PBE+D3(BJ) calculations in GPAW 26.7.0 give the band gap, formation energy and effective hole mass shown below for 12 crystals that contain tungsten. The column of mean atomic mass needs no calculation, since the formula fixes it.

| crystal | band gap (eV) | mean atomic mass (u) | formation energy (eV/atom) | hole mass (mₑ) |
|---|---|---|---|---|
| WTeS (C2/m) | 0.7 | 114 | -0.51 | 1.04 |
| W4Se7S (Cm) | 0.8 | 110 | -0.61 | 0.81 |
| W4Se7S (Pm) | 0.8 | 110 | -0.61 | 0.81 |
| W3MoTe2Se4S2 (Pm) | 0.6 | 107 | -0.56 | 0.92 |
| WSe3 (P4/ncc) | 0.3 | 105 | -0.02 | 0.57 |
| WMoSe4 (Cc) | 0.8 | 99 | -0.62 | 0.88 |
| W3SeS5 (Cm) | 0.9 | 88 | -0.90 | 0.66 |
| W4SeS7 (Cm) | 0.9 | 87 | -0.91 | 0.66 |
| W3MoSe2S6 (P3m1) | 0.7 | 83 | -0.87 | 0.72 |
| WMoS4 (P-6m2) | 0.8 | 68 | -0.99 | 0.67 |
| WMo3S8 (Cmcm) | 0.8 | 61 | -1.01 | 0.70 |
| WMo3O8 (P-6m2) | 0.5 | 50 | -1.89 | 0.56 |

Broadly, a crystal with a higher mean atomic mass also has a larger effective hole mass. One case against the tendency is WSe3 versus W3MoSe2S6: mean atomic mass 105 u against 83 u, but effective hole mass 0.57 mₑ against 0.72 mₑ, so the effective hole mass of WSe3 is smaller. Likewise, W3SeS5 has a higher mean atomic mass than WMo3S8 (88 u versus 61 u) but a smaller effective hole mass (0.66 mₑ versus 0.70 mₑ). PBE+D3(BJ) usually gives band gaps smaller than measured.